The table below covers 13 crystals that contain zinc and gives the maximum zone-centre phonon frequency without LO shift, density and minimum optical phonon frequency of each. SevenNet-0 calculations in SevenNet supply every value.

| crystal | max. phonon at Γ, no LO shift (cm⁻¹) | density (g/cm³) | min. optical phonon at Γ (cm⁻¹) |
|---|---|---|---|
| ZnSnBi2O6 (R3) | 583.6 | 8.3 | 80.33 |
| HfZnSb (half-Heusler) | 147.5 | 8.2 | 92.18 |
| ZnNiTe2 (P-3m1) | 175.7 | 7.6 | 31.56 |
| ZnHgF4 (I4_1/amd) | 397.9 | 7.5 | -174.02 |
| ZnPbTe2 (R-3m) | 109.6 | 7.5 | -32.85 |
| ZnBeHg2Te4 (Pmm2) | 407.4 | 6.6 | 23.67 |
| Zn2SiSnO6 (P2_1/c) | 745.5 | 6.2 | 28.21 |
| ZnSnO2 (Pmmn) | 446.9 | 6.1 | -60.67 |
| Zn4TeSe3 (Cm) | 185.7 | 5.2 | 48.31 |
| Zn2Al2CdO6 (R3m) | 664.1 | 5.2 | 47.51 |
| TiZnCu2Se4 (I-42m) | 289.8 | 5.1 | 35.31 |
| Mg2ZnO3 (P-3m1) | 594.1 | 4.6 | 133.09 |
| Mg3ZnS4 (Cmmm) | 302.4 | 3.2 | 73.62 |

Mg2ZnO3 has the highest minimum optical phonon frequency in the table, at 133.09 cm⁻¹, and ZnHgF4 has the lowest, at -174.02 cm⁻¹. The density and the minimum optical phonon frequency show no clear relation in this table. Nearly equal densities (7.6 g/cm³ for ZnNiTe2, 7.5 g/cm³ for ZnHgF4) go with clearly different minimum optical phonon frequencies (31.56 cm⁻¹ and -174.02 cm⁻¹). When the phonon table shows a negative frequency, the calculation has found an imaginary mode, so the structure is not stable in its present form.